# Calculated values: basal-plane lattice thermal conductivity at 300 K, entropy at 298 K, elastic constant C12 and elastic constant C13 of crystals that contain oxygen

The table lists basal-plane lattice thermal conductivity at 300 K, entropy at 298 K, elastic constant C12 and elastic constant C13 for 12 crystals that contain oxygen. All values were calculated with PBEsol in Quantum ESPRESSO.

| crystal | structure | basal-plane lattice thermal conductivity at 300 K (W/(m K)) | entropy at 298 K (J/(K·mol of atoms)) | C12 (GPa) | C13 (GPa) |
|---|---|---|---|---|---|
| ScAuO2 | P6_3/mmc | 10 | 25.1 | 76.61 | 119.2 |
| YOF | R-3m | 8 | 20.9 | 104.91 | 101.1 |
| MgZn2O3 | P3m1 | 39 | 20.1 | 109.76 | 90.8 |
| InAgO2 | R-3m | 15 | 26.5 | 73.89 | 90.4 |
| ZnCO3 | R-3c | 5 | 16.2 | 117.15 | 82.3 |
| HgAs2O6 | P-31m | 9 | 19.2 | 145.59 | 76.9 |
| LaScO3 | P-6m2 | 9 | 22.8 | 104.11 | 51.2 |
| RbTlO2 | R-3m | 4 | 31.4 | 78.44 | 46.6 |
| BaHgO2 | R-3m | 6 | 34.7 | 31.73 | 45.5 |
| NaInO2 | R-3m | 12 | 22.0 | 76.12 | 45.1 |
| NaNbO2 | P6_3/mmc | 42 | 17.0 | 110.82 | 34.9 |
| Cs2HgO2 | I4/mmm | 1 | 44.1 | 16.14 | 21.5 |

Cs2HgO2 has the highest entropy at 298 K in the table, 44.1 J/(K·mol of atoms). ZnCO3 has the lowest entropy at 298 K, 16.2 J/(K·mol of atoms). Where the entropy at 298 K is higher, the elastic constant C12 is mostly lower.

This does not hold for RbTlO2 and NaInO2. RbTlO2 has the higher entropy at 298 K of the two, 31.4 J/(K·mol of atoms) against 22.0 J/(K·mol of atoms). Its elastic constant C12 of 78.44 GPa is higher than the 76.12 GPa of NaInO2. The table can be split by whether the crystals contain mercury. The 3 that do have a mean entropy at 298 K of 32.7 J/(K·mol of atoms). The others have a mean of 22.4 J/(K·mol of atoms).